Point defects in crystals that contain silicon: change in volume per atom, maximum gap near the Fermi level and substitution energy

The change in volume per atom, maximum gap near the Fermi level and substitution energy of 6 point defects in crystals that contain silicon were calculated with PBEsol in the unnamed plane-wave code and are gathered in the table that follows.

```
crystal,crystal structure,defect,change in volume (%),max. gap near the Fermi level (eV),substitution energy (eV)
Si3N4,P31c,"Au-doped, cell of 28 atoms",2.88,1.6,9.54
ZnAg2SiO4,Pc,"Hg-doped, cell of 32 atoms",2.01,0.3,2.75
SiC,P6_3mc,"Pd-doped, cell of 48 atoms",1.14,0.2,4.86
Si3SnC4,P3m1,"B-doped, −1.5% biaxial strain in the (0001) plane, cell of 32 atoms",0.88,0.9,1.62
CdSiP2,I-42d,"Ge-doped, cell of 32 atoms",0.70,1.2,0.46
BaSi2,Pnma,"Zn-doped, cell of 48 atoms",-0.24,0.6,1.11
```

The change in volume per atom and the substitution energy move largely in step, and a higher substitution energy is found mostly among the crystals whose change in volume per atom is larger. Not every pair follows it, however. For Hg-doped ZnAg2SiO4 the change in volume per atom is 2.01 % and for Pd-doped SiC it is 1.14 %, so Hg-doped ZnAg2SiO4 has the larger change in volume per atom, but its substitution energy of 2.75 eV is lower than the 4.86 eV found for Pd-doped SiC. Of the crystals in the table, Au-doped Si3N4 has the largest change in volume per atom, at 2.88 %, and Zn-doped BaSi2 has the smallest, at -0.24 %.